# Point defects in crystals that contain titanium compared by change in volume per atom and maximum gap near the Fermi level

Using r2SCAN in the unnamed code, we obtained the change in volume per atom and maximum gap near the Fermi level of 10 point defects in crystals that contain titanium. The table shows them.

| crystal | crystal structure | defect | change in volume (%) | max. gap near the Fermi level (eV) |
|---|---|---|---|---|
| SrTiO3 | cubic perovskite | Sc-doped, cell of 40 atoms | -0.992 | 2.4 |
| BaTiO3 | R3m | Lu-doped, cell of 45 atoms | -0.960 | 2.6 |
| ZrHfTi2O8 | Cm | Al-doped, cell of 36 atoms | -0.897 | 2.9 |
| Ba2ZrTiO6 | P4mm | Y-doped, cell of 30 atoms | -0.738 | 3.3 |
| Ba2SrTi3O9 | Pmm2 | 8.33% Ta | -0.015 | 2.4 |
| PbTiO3 | P4mm | Ge-doped, cell of 40 atoms | 0.323 | 1.9 |
| HfTi3O8 | Immm | Sn-doped, cell of 36 atoms | 1.325 | 2.4 |
| TiO2 | P6_222 | 16.7% N | 2.660 | 1.4 |
| TiZnO3 | R-3 | 25% Cd | 3.558 | 3.5 |
| TiAl2O5 | Cmcm | Se-doped, cell of 48 atoms | 5.449 | 2.4 |

Maximum gap near the Fermi level and change in volume per atom vary without a clear pattern across the table.